We calculated the ionisation energy, electron affinity and minimum direct gap of 11 sheets that contain bismuth with LDA. The calculations used VASP 6.6.1. The table gives the results. Before these calculations, all structures had been relaxed with PBE+D3(BJ).

| crystal | form | ionisation energy (eV) | electron affinity (eV) | minimum direct gap (eV) |
|---|---|---|---|---|
| BiI3 | single layer | 6.67 | 4.2 | 2.53 |
| Bi3SbTe6 | single layer | 5.46 | 4.6 | 1.10 |
| BiSb3Te6 | 2 layers | 5.00 | 4.6 | 0.41 |
| Bi2Te2S | 2 layers | 5.33 | 4.8 | 0.59 |
| BiSbN2F2 | single layer | 6.75 | 5.0 | 1.95 |
| NaBiCl4 | 2 layers | 7.72 | 5.1 | 2.74 |
| BiSbSe3 | single layer | 5.89 | 5.1 | 0.97 |
| Bi4TeSe5 | single layer | 6.09 | 5.3 | 1.15 |
| Bi2Se2S | 2 layers | 5.84 | 5.4 | 0.48 |
| BiSbS3 | single layer | 6.13 | 5.5 | 1.22 |
| NbBiSe2S2 | single layer | 5.75 | 5.5 | 0.33 |

NaBiCl4 has the largest minimum direct gap, 2.74 eV. NbBiSe2S2 has the smallest minimum direct gap, 0.33 eV. In most cases, a higher ionisation energy goes with a larger minimum direct gap. An exception is Bi2Se2S. Its ionisation energy of 5.84 eV is higher than the 5.46 eV of Bi3SbTe6. Its minimum direct gap of 0.48 eV is smaller than the 1.10 eV of Bi3SbTe6. The mean minimum direct gap is 0.66 eV among the 4 crystals that contain sulfur and 1.55 eV among the remaining ones.